We calculated the density, bulk modulus and minimum optical phonon frequency of 10 crystals that contain germanium with PET-OMAD-S, using UPET 0.3.1, and collected the results in the table below.

| crystal | structure | density (g/cm³) | bulk modulus (GPa) | min. optical phonon at Γ (cm⁻¹) |
|---|---|---|---|---|
| Ta2W2Si3Ge | Pmm2 | 12.0 | 191.42 | 73 |
| ZrW3Si7Ge | I4mm | 8.9 | 187.55 | 127 |
| TaWGe2 | R-3m | 12.4 | 172.68 | −58 |
| Zn3Al2Ge3N8 | Cmm2 | 5.3 | 169.26 | 111 |
| TaSiGe | P4/nmm | 9.8 | 159.39 | 101 |
| SiGe3C2 | P6_3/mmc | 5.9 | 99.07 | −50 |
| Si2Ge2SnC | I-4m2 | 4.9 | 90.11 | 63 |
| Si3Ge2Sn | P3m1 | 4.2 | 68.27 | 46 |
| Si4Ge3Sn3 | Imm2 | 4.6 | 62.10 | 49 |
| Ge3TeSeS | Cm | 5.6 | 42.14 | 67 |

Of all the crystals listed, TaWGe2 has the highest density at 12.4 g/cm³, while Si3Ge2Sn has the lowest at 4.2 g/cm³. There is a tendency for a higher density to come with a higher bulk modulus, with some exceptions. The trend does not hold for SiGe3C2 and Zn3Al2Ge3N8. The density is 5.9 g/cm³ for SiGe3C2 and 5.3 g/cm³ for Zn3Al2Ge3N8, while the bulk modulus is 99.07 GPa for SiGe3C2, which is lower than the 169.26 GPa of Zn3Al2Ge3N8. Likewise, Ge3TeSeS has a higher density than Si2Ge2SnC (5.6 g/cm³ vs. 4.9 g/cm³) but a bulk modulus that is lower (42.14 GPa vs. 90.11 GPa). The 3 crystals that contain tantalum have a mean density of 11.4 g/cm³, compared with 5.6 g/cm³ for the others.

A negative entry in the phonon frequencies above marks an imaginary frequency. Where one appears, the structure is not stable as given.